The bulk modulus and density of crystals that contain carbon

The table lists the bulk modulus and density of 6 crystals that contain carbon. The values were calculated with r2SCAN in VASP. Unlike the other values, the mean atomic mass follows directly from the formula.

\begin{tabular}{lrrr}
\hline
crystal & bulk modulus (GPa) & density (g/cm³) & mean atomic mass (u) \\
\hline
SiC3 (Imm2) & 288.4 & 3.29 & 16.0 \\
CdCN2 (R-3m) & 99.0 & 4.75 & 38.1 \\
HfCrC2 (P4/mmm) & 229.0 & 9.65 & 63.6 \\
In4SeC2S (I-4) & 83.9 & 5.76 & 74.3 \\
Ta3NbC4 (Pm-3m) & 333.8 & 12.71 & 85.5 \\
Ta6CN2 (P312) & 296.2 & 15.42 & 125.1 \\
\hline
\end{tabular}

The table shows a tendency. The higher the mean atomic mass, the higher the density, in most cases. In4SeC2S goes against this tendency when set beside HfCrC2. Its mean atomic mass is higher (74.3 u against 63.6 u). Its density is lower (5.76 g/cm³ against 9.65 g/cm³). Density equals mean atomic mass divided by volume per atom. The mean atomic mass of In4SeC2S is larger than that of HfCrC2. Its volume per atom is also larger, 21.4 Å³ against 11.0 Å³. The volume wins, and In4SeC2S is the less dense crystal. The density of Ta6CN2 is 15.42 g/cm³. This is the highest value in the table. The density of SiC3 is the lowest, at 3.29 g/cm³.